# Point defects in crystals that contain oxygen: gap between filled and empty levels and maximum atomic spin moment

The gap between filled and empty levels and maximum atomic spin moment of 7 point defects in crystals that contain oxygen were computed at the HSEsol level with the unnamed code. The table below collects the results. Before these calculations, the structures had been relaxed with PBEsol.

```
crystal      crystal structure                                                    defect  gap between filled and empty levels (eV)  max. spin moment of an atom (μB)
MnCr2O4                 spinel                 O vacancy (site 2 of 2), cell of 27 atoms                                     2.534                             4.065
Li2V2MnFeO8               C2/m  O vacancy (next to 1 Fe, 1 Li and 1 V), cell of 41 atoms                                     1.653                             4.050
K6MnO4                  P6_3mc                                Fe-doped, cell of 44 atoms                                     0.253                             3.884
SnSeO4                    Pnma                                Fe-doped, cell of 24 atoms                                     2.814                             3.295
MgZnO2                  Pmc2_1                                Cu-doped, cell of 32 atoms                                     2.996                             0.758
ThHfSi2O8                I-4m2                                 P-doped, cell of 36 atoms                                     1.854                             0.280
YNbGe2O8                   I-4         Nb-on-Ge antisite (site 2 of 2), cell of 24 atoms                                     0.000                             0.258
```

Of all entries, the maximum atomic spin moment of the O vacancy in MnCr2O4 was largest (4.065 μB), and that of the Nb-on-Ge antisite in YNbGe2O8 was smallest (0.258 μB). Comparing gap between filled and empty levels with maximum atomic spin moment for these crystals gave no clear tendency in either direction. The mean maximum atomic spin moment was 4.000 μB for the 3 crystals that contain manganese, and 1.148 μB for the rest.